## Table of maximum atomic spin moment and maximum gap near the Fermi level for point defects in crystals that contain oxygen

What follows is a table of maximum atomic spin moment and maximum gap near the Fermi level for 7 point defects in crystals that contain oxygen, computed with PW91 in VASP 6.6.1. Before these calculations, the structures were relaxed with r2SCAN, which is a different method from the one used for the values here.

```
crystal    crystal structure                            defect  max. spin moment of an atom (μB)  max. gap near the Fermi level (eV)
Na3ClO                 Pm-3m         S-doped, cell of 40 atoms                             0.124                                2.36
CaZnC2O6                 R-3        Ga-doped, cell of 40 atoms                             0.140                                3.70
LaInCu2O4               C2/m        Hg-doped, cell of 32 atoms                             0.150                                1.35
Si3GeO8                   C2        Al-doped, cell of 48 atoms                             0.165                                4.78
Na2SO4                  Fddd         F-doped, cell of 28 atoms                             0.259                                3.21
LiTaO3                   R3c        Hg-doped, cell of 70 atoms                             0.399                                3.04
MgO                rock salt  F interstitial, cell of 55 atoms                             0.560                                2.74
```

In this table the maximum atomic spin moment and the maximum gap near the Fermi level show no clear relation to each other. The maximum atomic spin moment ranges from 0.124 μB for S-doped Na3ClO up to 0.560 μB for the F interstitial in MgO.